The table below collects the mean nearest-neighbour distance and degree of spin polarisation near the Fermi level for 9 crystals that contain gallium, computed with PBE in VASP.

| crystal | mean nearest-neighbour distance (Å) | degree of spin polarisation (%) |
|---|---|---|
| TiGaInAs3 (P3m1) | 2.5405 | 80.28 |
| SmGa3Pd (I-4m2) | 2.6980 | 74.36 |
| SmGa2Pd2 (I4/mmm) | 2.6892 | 68.23 |
| Mn3Ga (P6_3/mmc) | 2.4849 | 47.93 |
| Ga2Fe3Co3Ni2 (P4mm) | 2.4674 | 46.48 |
| TiGa2 (P6/mmm) | 2.6401 | 37.29 |
| GaFe3 (P6_3/mmc) | 2.5058 | 34.68 |
| MnGaPt (P6_3/mmc) | 2.5959 | 32.62 |
| Ti6GaPb (Pm-3) | 2.6232 | 8.70 |

Nothing in the table has a degree of spin polarisation near the Fermi level above that of TiGaInAs3, 80.28 %, or below that of Ti6GaPb, 8.70 %. Sorting these crystals by degree of spin polarisation near the Fermi level tells us nothing clear about their mean nearest-neighbour distance.